For 6 sheets that contain phosphorus, the band gap, ionisation energy and electron affinity were calculated with r2SCAN+rVV10 using VASP 6.6.1, and the results are given below. The crystal structures had been relaxed with rev-vdW-DF2 before these calculations.

```
crystal                form  band gap (eV)  ionisation energy (eV)  electron affinity (eV)
Ti2Tl2AsPSe10  single layer           1.15                   5.936                    4.79
FePTe3         single layer           0.36                   5.128                    4.76
MnSnP2S6       single layer           1.65                   5.773                    4.12
GeSnPCl            2 layers           1.16                   5.749                    4.59
CrPS4              2 layers           1.19                   6.096                    4.90
BP                 5 layers           0.80                   5.370                    4.57
```

The calculated ionisation energy was highest for CrPS4 (6.096 eV) and lowest for FePTe3 (5.128 eV). A higher ionisation energy generally went together with a larger band gap. One exception was Ti2Tl2AsPSe10: its ionisation energy was higher than that of MnSnP2S6 (5.936 eV against 5.773 eV), yet its band gap was smaller (1.15 eV against 1.65 eV).